### Density, Fermi velocity and mean nearest-neighbour distance for a set of crystals that contain gold

Using GPAW 26.7.0 at the PBEsol level, we obtained the density, Fermi velocity and mean nearest-neighbour distance of 13 crystals that contain gold, as listed below. Unlike the other columns, the mean atomic mass is obtained from the formula rather than from the calculations.

| crystal | density (g/cm³) | mean atomic mass (u) | mean Fermi velocity (×10⁵ m/s) | mean nearest-neighbour distance (Å) |
|---|---|---|---|---|
| Au3Ge (Fm-3m) | 15.701 | 165.9 | 11.724 | 2.8352 |
| Au3Si (Fm-3m) | 15.122 | 154.7 | 11.556 | 2.8052 |
| Cu2Au (I4/mmm) | 13.328 | 108.0 | 10.392 | 2.5474 |
| AuSn2 (fluorite) | 9.706 | 144.8 | 9.723 | 2.8899 |
| GaAuTeSe (P4/mmm) | 8.873 | 118.3 | 7.075 | 2.7881 |
| NiAu3 (Cu3Au type) | 17.238 | 162.4 | 4.714 | 2.8073 |
| AuBiSe2 (P3m1) | 8.158 | 141.0 | 4.281 | 2.7056 |
| GaAuTeSe (R3m) | 7.194 | 118.3 | 3.936 | 2.5080 |
| InAuS2 (P3m1) | 6.423 | 94.0 | 3.904 | 2.4607 |
| AuW (CsCl type) | 19.271 | 190.4 | 3.744 | 2.7725 |
| AlAuSe2 (R3m) | 6.350 | 95.5 | 3.487 | 2.4401 |
| ZnNiAuRh (F-43m) | 12.967 | 106.0 | 1.809 | 2.6027 |
| AlAuO2 (P3m1) | 8.377 | 64.0 | 1.370 | 1.8970 |

With few exceptions, the mean nearest-neighbour distance is larger where the Fermi velocity is higher. Exceptions do occur. Cu2Au has a higher Fermi velocity than NiAu3 (10.392 ×10⁵ m/s against 4.714 ×10⁵ m/s), yet its mean nearest-neighbour distance is smaller (2.5474 Å against 2.8073 Å).